### Computed outward shift of the neighbours and maximum shift of a host atom for a set of point defects in crystals that contain arsenic

Listed below are 7 point defects in crystals that contain arsenic with their outward shift of the neighbours and maximum shift of a host atom. All values were computed with PET-OMat-S using UPET 0.3.1.

```
crystal      crystal structure                                                                         defect  mean outward shift of neighbours (Å)  max. shift of a host atom (Å)
Ga2AsP                     R3m                                             As-on-P antisite, cell of 28 atoms                                  0.08                           0.09
Al2GaIn2As5                R3m                              Ga-on-In antisite (site 2 of 2), cell of 30 atoms                                 -0.14                           0.15
Ni2AsP                    C2/m                                                   As vacancy, cell of 31 atoms                                  0.12                           0.16
InAs                      Imm2  In-on-As antisite, +2.25% biaxial strain in the (110) plane, cell of 32 atoms                                  0.14                           0.16
In4Sb2AsP                  R3m                               P-on-Sb antisite (site 2 of 2), cell of 32 atoms                                 -0.19                           0.20
K2CuAs                    Cmcm                                                   As vacancy, cell of 31 atoms                                 -0.08                           0.26
AlAsO4                     I-4                                            As-on-Al antisite, cell of 30 atoms                                  0.06                           0.72
```

At the two ends of the range in maximum shift of a host atom stand the As-on-Al antisite in AlAsO4, with 0.72 Å, and the As-on-P antisite in Ga2AsP, with 0.09 Å. The data give no clear trend of outward shift of the neighbours with maximum shift of a host atom.